This table contains 8 crystals of two elements with their Fermi velocities, calculated with MGGAC in VASP 6.6.1. Structure relaxation was carried out with r2SCAN prior to the calculations reported here. Mean atomic masses are obtained from the formulas and are independent of the calculations.

| crystal | structure | mean Fermi velocity (×10⁵ m/s) | mean atomic mass (u) |
|---|---|---|---|
| Al2Co | antifluorite | 5.69 | 37.63 |
| BaSi2 | CdI2 type | 5.85 | 64.50 |
| NiRu | P4/nmm | 3.63 | 79.88 |
| CuPd3 | I4/mmm | 2.45 | 95.70 |
| RhRu | P4/nmm | 5.74 | 101.99 |
| PdRu | P4/nmm | 4.72 | 103.75 |
| IrRu | P4/nmm | 6.63 | 146.64 |
| CuPt3 | I4/mmm | 2.78 | 162.20 |

Mean atomic mass and Fermi velocity show no clear relation in this table. The largest value of Fermi velocity belongs to IrRu (6.63 ×10⁵ m/s), the smallest to CuPd3 (2.45 ×10⁵ m/s).